**The elastic constant C12, elastic constant C13 and transverse speed of sound of crystals that contain magnesium**

Calculations with SevenNet-l3i5 in SevenNet 0.13.0 provided the elastic constant C12, elastic constant C13 and transverse speed of sound of 10 crystals that contain magnesium, which are listed in the table below.

| crystal | structure | C12 (GPa) | C13 (GPa) | transverse speed of sound (km/s) |
|---|---|---|---|---|
| Mg2TiGeO6 | R3 | 139.99 | 85.9 | 4.3 |
| La2MgSiO6 | P4/mmm | 121.57 | 116.0 | 4.0 |
| Mg2MnZnO4 | P4mm | 72.07 | 98.2 | 3.7 |
| Mg4Cd3O7 | R-3m | 101.17 | 97.1 | 3.4 |
| Mg4SiGe | P4/mmm | 39.49 | 40.4 | 3.1 |
| Mg3Zn4CdO8 | R-3m | 125.54 | 106.5 | 3.1 |
| MgCd2SeS2 | P3m1 | 37.91 | 33.5 | 2.0 |
| MgCd2Se2S | I-4m2 | 27.88 | 40.8 | 1.9 |
| MgSnAs2 | R3m | 38.39 | 28.0 | 1.8 |
| MgCdPb2Sb4 | I-4 | 25.36 | 26.5 | 1.1 |

The highest elastic constant C13 in the table belongs to La2MgSiO6 (116.0 GPa), the lowest to MgCdPb2Sb4 (26.5 GPa). A crystal with a higher elastic constant C13 usually also has a higher transverse speed of sound, with some exceptions.

The trend does not hold for Mg3Zn4CdO8 and Mg2TiGeO6. Although the elastic constant C13 of Mg3Zn4CdO8 is higher, at 106.5 GPa compared with 85.9 GPa, its transverse speed of sound is lower: 3.1 km/s against 4.3 km/s. Averaged over the 5 crystals that contain oxygen, the elastic constant C13 is 100.7 GPa. For the remaining crystals the mean is 33.8 GPa.